# The elastic constant C11, elastic constant C13 and shear modulus of crystals of space group R-3

This table contains 17 crystals of space group R-3 together with their elastic constant C11, elastic constant C13 and shear modulus. None of the values were taken from elsewhere, since I calculated all of them with PBEsol in the unnamed plane-wave code.

```
crystal,C11 (GPa),C13 (GPa),shear modulus (GPa)
NbGaCl6,19,7.07,6.6
MgGeSe3,102,38.92,21.4
Ge,131,34.12,43.8
MgGeS3,136,44.49,33.7
InCuC2O6,175,66.94,16.5
CdPbO3,217,85.97,37.9
MnCoC2O6,222,73.59,48.4
MgMnC2O6,232,67.88,54.0
AlGa8Ni6,238,80.51,77.1
La2MnCoO6,246,127.64,50.6
Mg3SeO6,259,85.48,82.4
AlCuC2O6,262,59.85,24.8
Li2TaNbO6,269,102.13,99.2
Li2NbVO6,286,90.61,103.2
ZnSnO3,294,99.03,44.5
LuGaO3,304,116.69,66.7
MgGeO3,354,82.56,98.7
```

The shear modulus ranges from 6.6 GPa for NbGaCl6 to 103.2 GPa for Li2NbVO6. As far as I can see, the shear modulus tends to be higher where the elastic constant C11 is higher, with some exceptions.

An example that breaks the pattern is AlCuC2O6 compared with MnCoC2O6. Its elastic constant C11 (262 GPa) is higher than that of MnCoC2O6 (222 GPa), and still its shear modulus (24.8 GPa) is lower than the 48.4 GPa of MnCoC2O6. Likewise, ZnSnO3 has a higher elastic constant C11 than AlGa8Ni6 (294 GPa and 238 GPa), while the shear modulus I calculated for ZnSnO3, 44.5 GPa, is lower than the 77.1 GPa I got for AlGa8Ni6.